The table below lists the density, lattice parameter a, formation energy and Fermi velocity of 7 crystals with the Heusler structure, calculated with revPBE in GPAW.

| crystal | density (g/cm³) | a (Å) | formation energy (eV/atom) | mean Fermi velocity (×10⁵ m/s) |
|---|---|---|---|---|
| AlFeCo2 | 7.029 | 5.75 | −0.354 | 6.4 |
| CdFeCo2 | 8.761 | 6.01 | 0.239 | 2.7 |
| TiTaMo2 | 10.534 | 6.43 | −0.103 | 4.7 |
| TiTaRu2 | 11.531 | 6.28 | −0.524 | 3.3 |
| MgFeCo2 | 6.499 | 5.87 | 0.066 | 2.5 |
| TiTaCu2 | 9.759 | 6.23 | 0.091 | 2.0 |
| InFeCo2 | 8.788 | 6.02 | 0.063 | 4.7 |

In general, a higher formation energy is accompanied by a lower Fermi velocity. Not all crystals follow this pattern. The formation energy is higher for TiTaMo2 (−0.103 eV/atom) than for TiTaRu2 (−0.524 eV/atom), whereas the Fermi velocity of TiTaMo2 (4.7 ×10⁵ m/s) is higher than that of TiTaRu2 (3.3 ×10⁵ m/s). Among the crystals considered, CdFeCo2 has the highest formation energy (0.239 eV/atom) and TiTaRu2 the lowest (−0.524 eV/atom).